Below are 14 crystals of space group Cm that contain sulfur with their density, longitudinal speed of sound and transverse speed of sound, each calculated with PET-OMat-S using UPET 0.3.1.

| crystal | density (g/cm³) | longitudinal speed of sound (km/s) | transverse speed of sound (km/s) |
|---|---|---|---|
| Zn4Be2Se3S3 | 4.3 | 5.166 | 2.88 |
| Mg3Zn2Se2S3 | 3.3 | 5.061 | 2.57 |
| GaCdCuS3 | 4.5 | 4.701 | 2.43 |
| MgZnCd2S4 | 3.9 | 4.668 | 2.32 |
| Zn4Be2Te2Se3S | 4.9 | 4.373 | 2.42 |
| Mg3HgSe2S2 | 4.0 | 4.190 | 2.02 |
| ZnCdHgS3 | 5.4 | 3.962 | 1.99 |
| Zn4CdTe2Se2S | 5.2 | 3.909 | 2.10 |
| ZnIn2SeS3 | 4.3 | 3.880 | 2.16 |
| ZnCd4Te2Se2S | 5.3 | 3.497 | 1.77 |
| Hf4TeSe2S5 | 6.4 | 3.449 | 2.00 |
| Ag4TeSe3S2 | 6.7 | 3.386 | 1.58 |
| Ag2HgSnSe2S2 | 5.8 | 3.350 | 1.58 |
| GaAgHg2Se3S | 6.5 | 3.238 | 1.57 |

Zn4Be2Se3S3 has the highest transverse speed of sound in the table (2.88 km/s), and GaAgHg2Se3S has the lowest (1.57 km/s). As a rule, a higher longitudinal speed of sound goes with a higher transverse speed of sound in this table. One exception: Mg3HgSe2S2 has a higher longitudinal speed of sound than ZnIn2SeS3 (4.190 km/s against 3.880 km/s), while its transverse speed of sound is lower (2.02 km/s against 2.16 km/s). The transverse speed of sound averages 1.58 km/s over the 3 crystals that contain silver and 2.24 km/s over all others.

That a crystal appears here does not mean it can be made. Some exist only on paper, and these calculations do not decide the question.